# Mean nearest-neighbour distances of crystals of space group Pm that contain antimony

The mean nearest-neighbour distances shown for the following 8 crystals of space group Pm that contain antimony were obtained by calculation, with PBE as the method and CP2K as the code. Unlike the other columns, the mean atomic mass is taken from the formula, not calculated.

| crystal | mean atomic mass (u) | mean nearest-neighbour distance (Å) |
|---|---|---|
| Li2SbH2Cl | 29 | 2.06 |
| AlGaSbN | 58 | 2.15 |
| AlGaSbP | 62 | 2.47 |
| AlGaSbAs | 73 | 2.55 |
| AlGaIn4Sb6 | 107 | 2.78 |
| GaIn3Ag3Sb | 107 | 2.86 |
| CsK3Cd2Hg2Sb4 | 114 | 3.17 |
| AlGaTl4Sb6 | 137 | 2.81 |

Of all entries, Li2SbH2Cl shows the smallest mean nearest-neighbour distance, 2.06 Å, while CsK3Cd2Hg2Sb4 shows the largest, 3.17 Å. As a rule, the mean atomic mass is higher where the mean nearest-neighbour distance is larger, though the trend is not strict.

For GaIn3Ag3Sb and AlGaTl4Sb6, the relation is reversed. The mean nearest-neighbour distance of GaIn3Ag3Sb is larger (2.86 Å against 2.81 Å), but its mean atomic mass is lower (107 u against 137 u). Along the group series AlGaSbN 2.15 Å, AlGaSbP 2.47 Å, AlGaSbAs 2.55 Å, the mean nearest-neighbour distance increases without a break.